**Volume per atom, maximum zone-centre phonon frequency without LO shift and density for a set of crystals of space group P-3m1**

The volume per atom, maximum zone-centre phonon frequency without LO shift and density given here for 10 crystals of space group P-3m1 are calculated values, obtained with r2SCAN in VASP. Unlike the other columns, the mean atomic mass is derived directly from the formula rather than calculated.

| crystal | mean atomic mass (u) | volume per atom (Å³) | max. phonon at Γ, no LO shift (cm⁻¹) | density (g/cm³) |
|---|---|---|---|---|
| BaGa2H2 | 56 | 17.49 | 1478.44 | 5.29 |
| ScGaCu2O4 | 38 | 11.91 | 756.09 | 5.33 |
| Sc2AlN3 | 26 | 10.39 | 718.12 | 4.23 |
| Sc2GaInO6 | 37 | 12.28 | 668.11 | 5.01 |
| Y2O3 | 45 | 13.54 | 503.23 | 5.54 |
| La2O3 | 65 | 16.38 | 442.48 | 6.61 |
| MgCd2Se2S | 73 | 21.29 | 290.30 | 5.71 |
| CaMn2Sb2 | 79 | 26.48 | 213.53 | 4.94 |
| CaCd2Sb2 | 102 | 29.01 | 166.57 | 5.82 |
| Sn3Te2Se | 115 | 30.40 | 141.07 | 6.28 |

With 30.40 Å³, the volume per atom of Sn3Te2Se is the largest in the table. That of Sc2AlN3, 10.39 Å³, is the smallest. As a rule, crystals whose mean atomic mass is higher also have a larger volume per atom. The tendency is not followed by ScGaCu2O4 and Sc2GaInO6. Although the mean atomic mass of ScGaCu2O4 is higher (38 u against 37 u), its volume per atom is smaller than that of Sc2GaInO6 (11.91 Å³ against 12.28 Å³). For the 3 crystals that contain scandium, the mean volume per atom amounts to 11.53 Å³. For all others it is 22.08 Å³.